For this part of the work we calculated the gap between filled and empty levels, maximum atomic spin moment and substitution energy of 10 point defects in crystals that contain oxygen, using r2SCAN as implemented in VASP, and the results are collected in the table below.

```
crystal    crystal structure                      defect  gap between filled and empty levels (eV)  max. spin moment of an atom (μB)  substitution energy (eV)
WSnO4                  P2_13  Ga-doped, cell of 24 atoms                                       1.6                              0.45                     0.926
KClO3                 P2_1/m  Se-doped, cell of 40 atoms                                       1.3                              0.21                    -1.489
BiFeO3                   R3c  Au-doped, cell of 40 atoms                                       1.2                              3.96                     5.178
ScAlO3                   R3c  Ge-doped, cell of 40 atoms                                       0.5                              0.35                     6.604
Si2GeSnO8                 P1  Al-doped, cell of 24 atoms                                       0.3                              0.34                     2.719
BeO                 wurtzite   P-doped, cell of 72 atoms                                       0.0                              0.34                    11.619
Li2O            antifluorite   P-doped, cell of 48 atoms                                       0.0                              0.33                     7.840
AlCuO2              P6_3/mmc  Zn-doped, cell of 32 atoms                                       0.0                              0.19                     0.813
Sr2HfSnO6               I4/m  In-doped, cell of 40 atoms                                       0.0                              0.10                     2.717
ZrHf3O8                P-42m   Y-doped, cell of 48 atoms                                       0.0                              0.04                     2.595
```

The table suggests that a larger gap between filled and empty levels goes, more often than not, with a larger maximum atomic spin moment. Against this trend, Se-doped KClO3 combines a larger gap between filled and empty levels than Al-doped Si2GeSnO8 (1.3 eV versus 0.3 eV) with a maximum atomic spin moment that is smaller (0.21 μB versus 0.34 μB).

Each defect is treated as neutral, and its energy is calculated for atoms exchanged with the pure elements.